Computed electron affinity and mean nearest-neighbour distance for films that contain selenium

The following table gives calculated values for 6 films that contain selenium. The electron affinity and mean nearest-neighbour distance were computed with SCAN, and all runs were performed with VASP.

| crystal | crystal structure | film | electron affinity (eV) | mean nearest-neighbour distance (Å) |
|---|---|---|---|---|
| PbSe(001) | rock salt | 9.3 Å | 3.679 | 2.9760 |
| Mg2PbSe3(001) | – | 9 Å, Mg at the surface | 4.369 | 2.8432 |
| Sn2PbSe3(001) | – | 9 Å, Sn at the surface | 3.957 | 2.9354 |
| Ge2PbSe3(001) | – | 9 Å, Ge at the surface | 4.636 | 2.8267 |
| SnSe(001) | rock salt | 6.0 Å | 3.302 | 2.6943 |
| Ge2TeSe(11-20) | R3m | 8.2 Å | 4.138 | 2.6351 |

Among all entries, the mean nearest-neighbour distance is largest for PbSe(001), with 2.9760 Å, and smallest for Ge2TeSe(11-20), with 2.6351 Å. A comparison of mean nearest-neighbour distance and electron affinity across the table reveals no clear trend.